We calculated the maximum atomic spin moment and defect formation energy of 6 silicon vacancies. The method was LDA, and the program was VASP 6.6.1.

```json
[
  {"crystal": "MnCo2Si", "crystal structure": "Heusler", "defect": "Si vacancy, cell of 31 atoms", "max. spin moment of an atom (μB)": 2.68, "defect formation energy (eV)": 3.6},
  {"crystal": "SiO2", "crystal structure": "P4_12_12", "defect": "Si vacancy, cell of 23 atoms", "max. spin moment of an atom (μB)": 0.76, "defect formation energy (eV)": 7.1},
  {"crystal": "Si3N4", "crystal structure": "I-43d", "defect": "Si vacancy, cell of 27 atoms", "max. spin moment of an atom (μB)": 0.42, "defect formation energy (eV)": 8.2},
  {"crystal": "Si5GeN8", "crystal structure": "I-4", "defect": "Si vacancy (site 2 of 2), cell of 27 atoms", "max. spin moment of an atom (μB)": 0.41, "defect formation energy (eV)": 11.1},
  {"crystal": "MgSiO3", "crystal structure": "Pnma", "defect": "Si vacancy, cell of 39 atoms", "max. spin moment of an atom (μB)": 0.38, "defect formation energy (eV)": 14.7},
  {"crystal": "CeIr2Si2", "crystal structure": "P4/nmm", "defect": "Si vacancy (4-fold site), cell of 29 atoms", "max. spin moment of an atom (μB)": 0.01, "defect formation energy (eV)": 2.4}
]
```

The data give no sign of a systematic connection between defect formation energy and maximum atomic spin moment. The maximum atomic spin moment of the Si vacancy in MnCo2Si is the largest in this set, at 2.68 μB. At the other end, the Si vacancy in CeIr2Si2 has a maximum atomic spin moment of 0.01 μB.